Here are the distance to the site's neighbours and change in volume per atom I calculated for 19 chromium-doped crystals, using PBEsol as implemented in VASP.

```
crystal   crystal structure                      defect  mean distance to neighbours (Å)  change in volume (%)
Al5CuWMo             P4/mmm  Cr-doped, cell of 32 atoms                             2.75                -0.724
NaMnSb               P4/nmm  Cr-doped, cell of 24 atoms                             2.70                -0.880
MnGaNi             P6_3/mmc  Cr-doped, cell of 36 atoms                             2.65                 0.039
VZn3             Cu3Au type  Cr-doped, cell of 32 atoms                             2.65                -0.462
WMoSi4             I4_1/amd  Cr-doped, cell of 24 atoms                             2.56                -1.325
Ti2ReB2              P4/mbm  Cr-doped, cell of 30 atoms                             2.56                -0.739
AlCo              CsCl type  Cr-doped, cell of 32 atoms                             2.44                 0.041
MnAlFe2             Heusler  Cr-doped, cell of 32 atoms                             2.40                 0.039
RbNiCl3            P6_3/mmc  Cr-doped, cell of 30 atoms                             2.33                -0.296
Ni3Pb2S2               R-3m  Cr-doped, cell of 28 atoms                             2.25                 0.719
Ni3S4                 Fd-3m  Cr-doped, cell of 28 atoms                             2.11                 0.301
Ta2VO6             P4_2/mnm  Cr-doped, cell of 36 atoms                             2.02                -0.607
NiCO3                  R-3c  Cr-doped, cell of 40 atoms                             2.00                 0.831
CdFe2O4            I4_1/amd  Cr-doped, cell of 28 atoms                             1.97                -0.263
Fe3O4                 Fd-3m  Cr-doped, cell of 28 atoms                             1.97                -0.187
SnO2                   Pa-3  Cr-doped, cell of 24 atoms                             1.96                -2.817
NiF2               P4_2/mnm  Cr-doped, cell of 24 atoms                             1.93                 1.254
Si2GeN4                  Cc  Cr-doped, cell of 28 atoms                             1.83                 0.162
WMoO6                  P4mm  Cr-doped, cell of 32 atoms                             1.76                -1.493
```

As far as this table goes, the distance to the site's neighbours shows no clear dependence on the change in volume per atom. Of all the crystals in the table, Cr-doped Al5CuWMo has the largest distance to the site's neighbours, at 2.75 Å, while Cr-doped WMoO6 has the smallest, at 1.76 Å. If you separate out the 6 crystals that contain oxygen, their mean distance to the site's neighbours is 1.95 Å, against 2.40 Å for the remaining ones.